Data set: formation energy, density and mean nearest-neighbour distance of crystals of 5 elements

The data set covers 9 crystals of 5 elements. For each of them the formation energy, density and mean nearest-neighbour distance were calculated in VASP with PBE+D3(BJ), and the results are listed in the table.

| crystal | structure | formation energy (eV/atom) | density (g/cm³) | mean nearest-neighbour distance (Å) |
|---|---|---|---|---|
| ZrHf2TiBr4N4 | Fmm2 | −1.7344 | 5.9 | 2.271 |
| VWMo2S3O5 | Cm | −1.5387 | 6.1 | 2.096 |
| Rb3KSe2Br6Cl6 | R3m | −1.2245 | 3.5 | 2.717 |
| NbVW2SeS7 | Pm | −0.9469 | 6.4 | 2.401 |
| Al3Ga2InSe4S2 | Cm | −0.6532 | 4.1 | 2.415 |
| AlGa3Ag4Se4O4 | R3m | −0.6246 | 6.4 | 2.362 |
| Ga3In9Te5Se6S | P31m | −0.3691 | 5.4 | 2.661 |
| Bi4Sb4Te5Se6S | Pm | −0.2877 | 7.0 | 2.930 |
| Bi4Sb4Te3Se3S6 | Pm | −0.2808 | 6.5 | 2.802 |

Across the table, crystals with a higher formation energy tend to have a larger mean nearest-neighbour distance as well, although the trend is not strict. One departure from this trend is AlGa3Ag4Se4O4: its formation energy of −0.6246 eV/atom is higher than that of Rb3KSe2Br6Cl6 (−1.2245 eV/atom), yet its mean nearest-neighbour distance, 2.362 Å, is smaller than the 2.717 Å of Rb3KSe2Br6Cl6.